This table holds the calculated formation energy, lattice parameter b, mean nearest-neighbour distance and density of 10 crystals of space group Pnma that contain arsenic. The calculations were done in GPAW at the PBE level.

| crystal | formation energy (eV/atom) | b (Å) | mean nearest-neighbour distance (Å) | density (g/cm³) |
|---|---|---|---|---|
| CoPdAs | -0.291 | 3.6850 | 2.39 | 9.6 |
| SnAs2S4 | -0.206 | 3.7255 | 2.42 | 4.0 |
| VAs | -0.499 | 3.3430 | 2.44 | 6.8 |
| FeAs | -0.208 | 3.2864 | 2.34 | 8.0 |
| CuAsS | -0.181 | 3.8367 | 2.30 | 4.7 |
| GeAs2S4 | -0.156 | 3.6586 | 2.36 | 3.6 |
| MnAs | -0.210 | 3.5422 | 2.44 | 7.0 |
| CoAs | -0.275 | 3.4796 | 2.31 | 8.2 |
| MoAs | -0.237 | 3.3816 | 2.55 | 8.6 |
| PbAs2S4 | -0.237 | 3.7577 | 2.43 | 4.9 |

The density and the formation energy tend to move in opposite directions: where the density is higher, the formation energy is usually lower. This does not hold for MoAs and VAs. The density of MoAs is higher (8.6 g/cm³ against 6.8 g/cm³), but its formation energy of -0.237 eV/atom is higher than the -0.499 eV/atom of VAs. The highest formation energy in the table belongs to GeAs2S4, with -0.156 eV/atom, and the lowest to VAs, with -0.499 eV/atom. The mean formation energy is -0.195 eV/atom for the 4 crystals that contain sulfur and -0.287 eV/atom for all others.